How crystals that contain cobalt compare: maximum atomic spin moments

We calculated the maximum atomic spin moments of 13 crystals that contain cobalt. The method was r2SCAN, and the program was Quantum ESPRESSO. The results fill the table below. The atom positions and cell shapes come from an earlier relaxation with PBEsol. The mean atomic mass is bookkeeping. It follows from the formula of each crystal.

| crystal | structure | max. spin moment of an atom (μB) | mean atomic mass (u) |
|---|---|---|---|
| MnFe5Co2Ni2 | P4/mmm | 3.208 | 56.9 |
| CoNiPd4 | P4/nmm | 2.276 | 90.6 |
| CoNi2Cu2Rh | P3m1 | 2.040 | 67.7 |
| MnFeCo2 | P4/mmm | 3.349 | 57.2 |
| CoW6Mo | P-6m2 | 1.649 | 157.2 |
| TiNbCoRu | Imma | 1.693 | 75.2 |
| Mn2Fe2CoNi3 | P4mm | 3.494 | 57.1 |
| CoNiCu | P3m1 | 2.004 | 60.4 |
| CoNi3 | P6_3/mmc | 2.124 | 58.8 |
| FeCo2Ni | P4/mmm | 3.070 | 58.1 |
| MnFe2Co4Ni | P4/mmm | 3.385 | 57.6 |
| CoF2 | rutile | 2.620 | 32.3 |
| CoPt | P4/mmm | 2.198 | 127.0 |

At the top for maximum atomic spin moment stands Mn2Fe2CoNi3, with 3.494 μB. At the bottom stands CoW6Mo, with 1.649 μB. In most cases, the crystal with the higher mean atomic mass has the smaller maximum atomic spin moment. Not every crystal fits. MnFe2Co4Ni has a higher mean atomic mass than CoF2, 57.6 u against 32.3 u. Yet its maximum atomic spin moment is larger, 3.385 μB against 2.620 μB. Split the table in two. The 5 crystals that contain iron average 3.301 μB in maximum atomic spin moment, the rest 2.075 μB. Compare CoNi3 and FeCo2Ni. Their mean atomic mass barely differs: 58.8 u against 58.1 u. Their maximum atomic spin moment does: 2.124 μB against 3.070 μB.